Band gap and effective hole mass in a set of crystals of space group R3

Calculations with r2SCAN, run in VASP, provide the band gap and effective hole mass of the 19 crystals of space group R3 listed below.

```
crystal,band gap (eV),hole mass (mₑ)
AlIn5N6,0.6,0.3
Zn2CdO3,0.6,0.4
SnSbPS6,0.5,0.6
Ag6AsPS6,1.4,0.6
Ga2BN3,3.0,0.6
Al2GaInS6,2.2,0.7
InSnPS6,1.0,0.7
Zn3Al2S6,3.2,1.2
Al2Se3,1.6,1.3
Li7NbO6,4.3,1.3
K6NbSbSe8,1.9,1.4
Zr3Si3N8,2.9,1.8
MgZnSn2O6,2.5,1.9
MgCdGeSnO6,2.3,2.0
Nb2PbO6,3.0,2.1
Mg3Al2S6,3.7,2.1
MgCdSn2O6,2.4,2.2
NaHf2BiO6,3.7,2.8
Li4Ta3NbO12,4.1,3.0
```

Among the crystals in the table, Li7NbO6 has the largest band gap, at 4.3 eV, while SnSbPS6 has the smallest, at 0.5 eV. A larger band gap is usually accompanied by a larger effective hole mass in this table.

Not every crystal fits. Li7NbO6 has a larger band gap than MgCdSn2O6 (4.3 eV against 2.4 eV), but a smaller effective hole mass (1.3 mₑ against 2.2 mₑ). The same irregularity appears in the comparison of Ga2BN3 with K6NbSbSe8, where Ga2BN3 combines the larger band gap (3.0 eV, against 1.9 eV) with an effective hole mass that is smaller (0.6 mₑ, against 1.4 mₑ). Averaged over the 3 crystals that contain phosphorus, the band gap is 1.0 eV. For the remaining crystals the average is 2.6 eV.